Each row of the table below is one of 6 crystals of 5 elements. The columns give the formation energy and elastic constant C44, which we calculated with r2SCAN+D3(BJ) in the unnamed plane-wave code.

<table>
<tr><th>crystal</th><th>structure</th><th>formation energy (eV/atom)</th><th>C44 (GPa)</th></tr>
<tr><td>Sc3ZnGaCdO8</td><td>R3m</td><td>-2.8516</td><td>53.9</td></tr>
<tr><td>ZnGaIn3CdO8</td><td>R3m</td><td>-1.7785</td><td>51.8</td></tr>
<tr><td>Zn2Hg2TeSe2S</td><td>R3m</td><td>-0.4398</td><td>16.6</td></tr>
<tr><td>CuH12C4N20F2</td><td>P4nc</td><td>-0.1362</td><td>17.1</td></tr>
<tr><td>CuH12C4N20Cl2</td><td>P4nc</td><td>-0.0589</td><td>10.4</td></tr>
<tr><td>CuH12C4Br2N20</td><td>P4nc</td><td>-0.0361</td><td>1.9</td></tr>
</table>

Of all the crystals, Sc3ZnGaCdO8 had the highest elastic constant C44 (53.9 GPa), while CuH12C4Br2N20 had the lowest (1.9 GPa). As a rule, a higher formation energy went along with a lower elastic constant C44 in this table. The rule was a tendency, and it had exceptions. The trend did not hold for every pair. CuH12C4N20F2 had the higher formation energy (-0.1362 eV/atom against -0.4398 eV/atom), yet its elastic constant C44 (17.1 GPa) was higher than that of Zn2Hg2TeSe2S (16.6 GPa). We split the table into two groups. The 3 crystals that contain carbon had a mean elastic constant C44 of 9.8 GPa, and the rest had a mean of 40.8 GPa.